## Results for crystals of three elements: densities of states near the Fermi level

For 13 crystals of three elements, densities of states near the Fermi level were calculated with WC in GPAW 26.7.0 and are given in the table. Before these calculations, the structures had been relaxed with PBEsol. The mean atomic mass was not calculated but followed from the formula.

| crystal | structure | DOS within 0.2 eV of the Fermi level (states/eV per atom) | mean atomic mass (u) |
|---|---|---|---|
| PdPtTe2 | Pmmm | 0.19 | 139 |
| InHgO | P4/mmm | 0.39 | 110 |
| InNiPd | P4/nmm | 0.57 | 93 |
| NbCoSb | half-Heusler | 1.50 | 91 |
| Y2TlP3 | P-6m2 | 0.28 | 79 |
| TlCu2S2 | I4/mmm | 0.53 | 79 |
| NbWC2 | R-3m | 0.41 | 75 |
| Ta2CrC3 | P-3m1 | 0.38 | 75 |
| HfWO4 | P4/mmm | 0.68 | 71 |
| GaIn3S4 | Cmmm | 0.34 | 68 |
| InCu3O2 | R-3m | 0.07 | 56 |
| TiMoC | R3m | 0.75 | 52 |
| Sc2BC2 | I4/mmm | 0.37 | 25 |

Sorting by density of states near the Fermi level gave no clear order in mean atomic mass. The highest density of states near the Fermi level was found for NbCoSb, at 1.50 states/eV per atom. The lowest density of states near the Fermi level was that of InCu3O2, at 0.07 states/eV per atom.